## Maximum atomic spin moments for crystals of space group Cm: calculated values

Below, the maximum atomic spin moments are listed for 7 crystals of space group Cm. These values were obtained from calculations with LDA in Quantum ESPRESSO 7.5. The calculations were done on structures that had previously been relaxed with PBEsol. No calculation was needed for the mean atomic mass, since it follows from the formula.

| crystal | max. spin moment of an atom (μB) | mean atomic mass (u) |
|---|---|---|
| NiPd2Pt2 | 0.74 | 132.34 |
| Cr2CuTe2S2 | 2.53 | 69.55 |
| ZnCoS2 | 1.44 | 47.11 |
| TiCrCN | 1.26 | 31.47 |
| MnCdTe2 | 4.05 | 105.64 |
| ZnCoSe2 | 1.62 | 70.56 |
| ZnCoO2 | 2.07 | 39.08 |

When the crystals are compared by mean atomic mass and by maximum atomic spin moment, no clear connection between the two is found. When one element is exchanged for heavier members of the same group, as in ZnCoO2 2.07 μB, ZnCoS2 1.44 μB, ZnCoSe2 1.62 μB, the maximum atomic spin moment does not rise or fall throughout. The maximum atomic spin moment is largest for MnCdTe2 (4.05 μB) and smallest for NiPd2Pt2 (0.74 μB).